**Films that contain cadmium, electron affinity and minimum direct gap**

Below are the electron affinity and minimum direct gap of 17 films that contain cadmium. All values were calculated with LDA, using SIESTA 5.4.2. The crystal structures had been relaxed with PBE beforehand.

```
crystal,crystal structure,film,electron affinity (eV),minimum direct gap (eV)
ZrCdSeC(11-20),P3m1,6.0 Å,2.404,1.24
MgCdTe2(11-20),P3m1,4.6 Å,3.233,2.69
ZnCd4Te5(100),Imm2,4.6 Å,3.408,2.17
CdAs(001),Pbca,4.1 Å,3.569,1.30
Cd2HgTe2Se(010),Imm2,4.6 Å,3.814,1.69
Zn3Cd3TeSe3S2(10-10),P31m,6.3 Å,3.845,2.08
MgCd2Te3(11-20),P3m1,7.0 Å,3.856,1.76
Zn4CdS5(100),I-4m2,5.9 Å,3.941,2.12
ZnCdSb4(110),F222,4.6 Å,3.994,0.24
HfCdO3(001),C2/m,14.1 Å,4.045,2.49
Y4CdAs4S(11-20),R3m,4.5 Å,4.100,0.84
MgCd3HgTe5(100),Imm2,9.4 Å,4.135,1.30
Zn4CdSe5(100),I-4m2,8.2 Å,4.136,1.71
Zn3Cd2SeS4(11-20),R3m,8.0 Å,4.268,2.06
Cd2SeS(11-20),P3m1,6.4 Å,4.305,1.90
CdHgS2(11-20),P3m1,8.4 Å,4.694,1.45
CdSiO3(100),C2/m,6.7 Å,5.216,2.20
```

Between the electron affinity and the minimum direct gap there is no clear relation in this data. The electron affinity ranges from 2.404 eV for ZrCdSeC(11-20) to 5.216 eV for CdSiO3(100). HfCdO3(001) and Y4CdAs4S(11-20) have nearly the same electron affinity (4.045 eV and 4.100 eV) but clearly different values of minimum direct gap (2.49 eV and 0.84 eV).